Here we collect 8 crystals that contain oxygen and list their maximum zone-centre phonon frequency without LO shift, mean nearest-neighbour distance and c-axis lattice thermal conductivity at 300 K. All values were calculated with r2SCAN, using the unnamed plane-wave code.

```
crystal	structure	max. phonon at Γ, no LO shift (cm⁻¹)	mean nearest-neighbour distance (Å)	c-axis lattice thermal conductivity at 300 K (W/(m K))
La2O3	R-3c	513.7	2.40	4.7
LaLuO3	P-6m2	632.7	2.30	16.0
Ba3HfSn2O9	P-3m1	782.8	2.24	7.5
Zr2N2O	I4/mmm	752.8	2.04	16.8
BaMoO4	I4_1/a	907.6	1.93	2.3
SrMoO4	I4_1/a	902.4	1.91	3.3
MgTiO3	R3c	796.7	1.89	12.5
YVO4	I4_1/amd	914.4	1.81	11.7
```

Compare mean nearest-neighbour distance and maximum zone-centre phonon frequency without LO shift and you find that the larger the mean nearest-neighbour distance, the lower the maximum zone-centre phonon frequency without LO shift, in most but not all cases. The tendency does not hold everywhere. Take BaMoO4 and MgTiO3: BaMoO4 has the larger mean nearest-neighbour distance, 1.93 Å against 1.89 Å, but its maximum zone-centre phonon frequency without LO shift of 907.6 cm⁻¹ is higher than the 796.7 cm⁻¹ of MgTiO3.